Results for films with (110) faces: minimum direct gap, electron affinity and mean nearest-neighbour distance

Below are the minimum direct gap, electron affinity and mean nearest-neighbour distance of 11 films with (110) faces. They were calculated, not measured. The method was r2SCAN, and the program was GPAW.

| crystal | crystal structure | film | minimum direct gap (eV) | electron affinity (eV) | mean nearest-neighbour distance (Å) |
|---|---|---|---|---|---|
| AlN(110) | zinc blende | 6.2 Å | 3.25 | 2.9 | 1.82 |
| HfO2(110) | P4_2/mnm | 13.8 Å | 4.36 | 3.5 | 2.02 |
| YN(110) | rock salt | 8.6 Å | 0.28 | 2.4 | 2.32 |
| Li2S(110) | antifluorite | 8.1 Å | 4.11 | 1.5 | 2.41 |
| GaAs(110) | zinc blende | 16.0 Å | 1.33 | 4.0 | 2.45 |
| LiCl(110) | rock salt | 9.0 Å | 5.74 | 1.2 | 2.46 |
| GeSnSe2(110) | Cmc2_1 | 4.2 Å | 1.47 | 4.2 | 2.60 |
| AlSb(110) | zinc blende | 6.6 Å | 0.70 | 4.9 | 2.66 |
| LiI(110) | rock salt | 10.6 Å | 4.23 | 1.8 | 2.88 |
| SrCaTe2(110) | P4/mmm | 16.2 Å | 2.19 | 2.6 | 3.23 |
| Cs2IBr(110) | P4/mmm | 15.5 Å | 4.37 | 1.0 | 3.78 |

Crystals with a larger minimum direct gap mostly have a smaller electron affinity. HfO2(110) does not fit this pattern when set beside YN(110). Its minimum direct gap is larger, 4.36 eV against 0.28 eV. Its electron affinity is larger, 3.5 eV against 2.4 eV. No crystal in the table exceeds the electron affinity of AlSb(110), which is 4.9 eV. None falls below that of Cs2IBr(110), which is 1.0 eV.